# Maximum gap near the Fermi level and maximum shift of a host atom, computed for lithium interstitials

So what's in the table: 11 lithium interstitials, with maximum gap near the Fermi level and maximum shift of a host atom for each, worked out using GFN1-xTB in tblite 0.8.0.

| crystal | crystal structure | defect | max. gap near the Fermi level (eV) | max. shift of a host atom (Å) |
|---|---|---|---|---|
| BN | wurtzite | Li interstitial, +1.5% biaxial strain in the (0001) plane, cell of 37 atoms | 6.8 | 0.194 |
| GeC7 | P-43m | Li interstitial, cell of 65 atoms | 4.3 | 0.177 |
| MoSeS | P-6m2 | Li interstitial, cell of 37 atoms | 0.7 | 1.475 |
| WMo3S8 | P-6m2 | Li interstitial, cell of 49 atoms | 1.0 | 1.482 |
| WSe2 | P6_3/mmc | Li interstitial, −4.5% biaxial strain in the (0001) plane, cell of 25 atoms | 0.6 | 0.941 |
| BP | Imm2 | Li interstitial, −1.2% biaxial strain in the (110) plane, cell of 33 atoms | 1.7 | 0.076 |
| Si4Ge5Sn | Cm | Li interstitial, cell of 31 atoms | 0.3 | 0.081 |
| Si4SnC5 | P3m1 | Li interstitial, cell of 31 atoms | 1.6 | 0.089 |
| MoS2 | P6_3/mmc | Li interstitial, cell of 25 atoms | 0.9 | 0.976 |
| SiC | R3m | Li interstitial, +2% biaxial strain in the (111) plane, cell of 55 atoms | 1.9 | 0.080 |
| Si10GeSn | Cm | Li interstitial, cell of 25 atoms | 0.2 | 0.058 |

Sorting by maximum gap near the Fermi level doesn't put maximum shift of a host atom in any recognisable order here. Of the crystals listed, 3 contain sulfur. Their maximum shift of a host atom averages 1.311 Å, against 0.212 Å for the remaining ones.